# Table of maximum atomic spin moment and maximum gap near the Fermi level for point defects in crystals that contain oxygen

I calculated the maximum atomic spin moment and maximum gap near the Fermi level of 11 point defects in crystals that contain oxygen with mBJ, using VASP 6.6.1, and the table lists the results. The structures used here had been relaxed beforehand with r2SCAN, not with the method of the calculations themselves.

```
crystal    crystal structure                                      defect  max. spin moment of an atom (μB)  max. gap near the Fermi level (eV)
Na3ClO                 Pm-3m                   S-doped, cell of 40 atoms                              0.12                                 4.9
HfSiO4              I4_1/amd                                      25% Al                              0.22                                 6.5
AlBO3                   R-3c                  Zn-doped, cell of 40 atoms                              0.23                                 6.9
ScAlO3                  Pnma                                      25% Hf                              0.40                                 5.5
NbAsO5                P4/nmm                  Mo-doped, cell of 28 atoms                              0.59                                 2.9
Si3GeO8                 Cmmm  Si vacancy (site 1 of 2), cell of 23 atoms                              0.69                                 3.5
Sr2ZrTiO6               I4/m                                     16.7% N                              0.70                                 1.3
Zr2HfTiO8              I-42m                Zr vacancy, cell of 23 atoms                              0.76                                 1.3
Al2O3                   C2/m  Al vacancy (4-fold site), cell of 29 atoms                              0.77                                 2.7
Mg4NiO5                 C2/m                  Ga-doped, cell of 50 atoms                              1.64                                 3.8
CaCu2O2             I4_1/amd                                    12.5% Co                              1.94                                 1.7
```

Of the crystals listed, CaCu2O2 with 12.5% Co has the largest maximum atomic spin moment, 1.94 μB, and S-doped Na3ClO the smallest, 0.12 μB. On the whole, the maximum gap near the Fermi level is smaller where the maximum atomic spin moment is larger. Ga-doped Mg4NiO5 has a larger maximum atomic spin moment than Sr2ZrTiO6 with 16.7% N (1.64 μB against 0.70 μB), yet its maximum gap near the Fermi level is larger: 3.8 eV against 1.3 eV.